Crystals that contain chromium: band gap on the k-point mesh and net spin moment per atom

For 8 crystals that contain chromium, the band gap on the k-point mesh and net spin moment per atom were calculated at the r2SCAN level in VASP 6.6.1. The results are tabulated below. The geometries used were taken from prior relaxations with PBE+U. Gaps under 0.1 eV are given as zero. The mean atomic mass was not a result of the calculations. It followed from the chemical formula.

```
crystal,gap on the k-point mesh (eV),net moment per atom (μB),mean atomic mass (u)
Mg2Mn2CrO8 (Pmn2_1),0.9,0.616,26.0
CrTlMo2O8 (P-3m1),2.6,0.249,48.0
Sr3MgCrO6 (C2/c),0.5,0.182,39.6
Rb2CrI6O18 (P-1),0.4,0.074,47.1
Rb3Cr2F9 (P6_3/mmc),3.2,0.000,38.0
Ba3CrRuO7 (I4mm),0.0,0.000,56.4
NaCrSbO4 (P4_322),0.3,0.000,37.2
Ca3CrInO6 (R-3c),2.2,0.000,34.8
```

Sorting the entries by band gap on the k-point mesh did not bring any order into the net spin moment per atom. These calculations did not establish whether every crystal listed could be made. Some of them existed only on paper.